**Computed change in volume per atom and distance to the site's neighbours across point defects in crystals that contain tin**

Calculations with VASP 6.6.1 at the PBE+D3(BJ) level have now been completed for 10 point defects in crystals that contain tin, and the table gives their change in volume per atom and distance to the site's neighbours.

| crystal | crystal structure | defect | change in volume (%) | mean distance to neighbours (Å) |
|---|---|---|---|---|
| PtSnSe2S2 | P3m1 | 25% Bi | 2.970 | 2.802 |
| TiSnSe2S2 | P3m1 | 12.5% P | -2.153 | 2.566 |
| TaSnSe4 | P-3m1 | 6.25% As | -0.564 | 2.588 |
| TiSnSeS3 | P3m1 | 16.7% As | -0.735 | 2.607 |
| SnSeS | C2/m | 8.33% Nb | -0.203 | 2.581 |
| ZrSnTe4 | P-3m1 | Nb-doped, cell of 24 atoms | -1.159 | 2.786 |
| Ti2Sn3Se5S5 | P3m1 | 11.1% Sb | -0.042 | 2.710 |
| HfSn3Se6S2 | P3m1 | P-doped, cell of 36 atoms | -1.852 | 2.568 |
| Sn2Se3S | P2/m | 12.5% Sb | 0.030 | 2.707 |
| Hf2Sn2Se5S3 | Pm | Bi-doped, cell of 24 atoms | 2.255 | 3.159 |

The largest change in volume per atom in the table belongs to PtSnSe2S2 with 25% Bi, at 2.970 %, and the smallest to TiSnSe2S2 with 12.5% P, at -2.153 %. Crystals with a larger change in volume per atom mostly have a larger distance to the site's neighbours as well, though not in every case. For SnSeS with 8.33% Nb and Nb-doped ZrSnTe4, things go the other way: SnSeS with 8.33% Nb leads in change in volume per atom with -0.203 % against -1.159 %, but its distance to the site's neighbours is smaller, at 2.581 Å compared with 2.786 Å.